Computed net spin moment per atom, Fermi velocity and degree of spin polarisation near the Fermi level for a set of crystals that contain cobalt

The table below lists the net spin moment per atom, Fermi velocity and degree of spin polarisation near the Fermi level of 7 crystals that contain cobalt, all calculated with vdW-DF2 in SIESTA 5.4.2. Before these calculations, the structures had been relaxed with another method, PBE.

```
crystal  structure  net moment per atom (μB)  mean Fermi velocity (×10⁵ m/s)  degree of spin polarisation (%)
CoRu          R-3m                      0.56                           4.123                               19
TiCo     CsCl type                      0.42                           3.380                               45
CoRh          R-3m                      1.13                           3.569                               33
CoAg          R-3m                      0.84                           3.585                               71
CoPd         P-3m1                      1.05                           3.688                               63
CoPd          R-3m                      1.07                           3.452                               77
CoIr          R-3m                      0.85                           3.981                               14
```

At one end of the range is CoRh, whose net spin moment per atom is largest in the table at 1.13 μB, and at the other end is TiCo, whose net spin moment per atom is smallest, at 0.42 μB. There is no obvious tendency connecting degree of spin polarisation near the Fermi level and net spin moment per atom in this table, so one cannot be used to guess the other.